This covers 11 point defects in crystals that contain nickel. For each one the table gives density of states near the Fermi level and distance to the site's neighbours, calculated with PBE in SIESTA.

| crystal | crystal structure | defect | DOS within 0.4 eV of the Fermi level (states/eV per atom) | mean distance to neighbours (Å) |
|---|---|---|---|---|
| CoNi2Si6 | P-3m1 | 12.5% Cu | 0.25 | 2.416 |
| Al2NiCu | P4/mmm | 12.5% Pt | 0.25 | 2.581 |
| Al4NiCu3 | P4/mmm | 25% In | 0.25 | 2.929 |
| NiPt4Si5 | P3m1 | 6.67% Al | 0.37 | 2.597 |
| MgNi2O4 | I4_1/a | 12.5% Mn | 0.38 | 1.924 |
| Al4Ni3Pt | P4/mmm | 16.7% Ag | 0.38 | 2.605 |
| NiSi2 | fluorite | 25% Bi | 0.46 | 2.711 |
| Ni3Sn2S2 | R-3m | 25% P | 0.57 | 2.207 |
| Ni3Cu3Sn2 | P-6m2 | 16.7% Ag | 0.59 | 2.749 |
| Al3Ni2 | R-3m | 25% Cu | 0.62 | 2.669 |
| Ni7Pt | C2/m | 14.3% Pd | 1.49 | 2.595 |

Al4NiCu3 with 25% In has the largest distance to the site's neighbours, at 2.929 Å. MgNi2O4 with 12.5% Mn has the smallest, at 1.924 Å. I looked for a relation between density of states near the Fermi level and distance to the site's neighbours. In this table there isn't a clear one. Group the crystals by whether they contain copper. The 3 that do have a mean distance to the site's neighbours of 2.753 Å. The others come to 2.466 Å.